**Table of minimum direct gaps for crystals that contain zirconium**

G0W0@PBEsol calculations in VASP supply the minimum direct gaps for the 16 crystals that contain zirconium of this table. Structural relaxation preceded these calculations and used PBE. The column of mean atomic mass is taken from the formula of each crystal.

```json
[
  {"crystal": "ZrCoBi", "structure": "half-Heusler", "minimum direct gap (eV)": 1.71, "mean atomic mass (u)": 120},
  {"crystal": "ZrTiPb2O6", "structure": "P4mm", "minimum direct gap (eV)": 3.67, "mean atomic mass (u)": 65},
  {"crystal": "ZrHf2O6", "structure": "Immm", "minimum direct gap (eV)": 5.05, "mean atomic mass (u)": 60},
  {"crystal": "ZrHfO4", "structure": "P-4m2", "minimum direct gap (eV)": 6.05, "mean atomic mass (u)": 56},
  {"crystal": "ZrHf2TiO8", "structure": "Amm2", "minimum direct gap (eV)": 4.64, "mean atomic mass (u)": 52},
  {"crystal": "NaZr2BiO6", "structure": "Amm2", "minimum direct gap (eV)": 5.04, "mean atomic mass (u)": 51},
  {"crystal": "Zr3HfO8", "structure": "P-4m2", "minimum direct gap (eV)": 5.78, "mean atomic mass (u)": 48},
  {"crystal": "Zr2HfTiO8", "structure": "P-4m2", "minimum direct gap (eV)": 3.97, "mean atomic mass (u)": 45},
  {"crystal": "NaLaZr2O6", "structure": "Cm", "minimum direct gap (eV)": 5.63, "mean atomic mass (u)": 44},
  {"crystal": "ZrO2", "structure": "Pca2_1", "minimum direct gap (eV)": 5.54, "mean atomic mass (u)": 41},
  {"crystal": "ZrO2", "structure": "I4_1/amd", "minimum direct gap (eV)": 5.90, "mean atomic mass (u)": 41},
  {"crystal": "Li2ZrWO6", "structure": "R3", "minimum direct gap (eV)": 4.69, "mean atomic mass (u)": 38},
  {"crystal": "ZrTiO4", "structure": "I-4m2", "minimum direct gap (eV)": 4.13, "mean atomic mass (u)": 34},
  {"crystal": "Li2ZrTeO6", "structure": "R3", "minimum direct gap (eV)": 5.23, "mean atomic mass (u)": 33},
  {"crystal": "ZrTi3O8", "structure": "P-4m2", "minimum direct gap (eV)": 3.82, "mean atomic mass (u)": 30},
  {"crystal": "Mg4ZrN4", "structure": "P-43m", "minimum direct gap (eV)": 3.71, "mean atomic mass (u)": 27}
]
```

Sorting the table by mean atomic mass leaves the minimum direct gap without a clear pattern. The largest minimum direct gap is found for ZrHfO4 and the smallest for ZrCoBi, with 6.05 eV and 1.71 eV.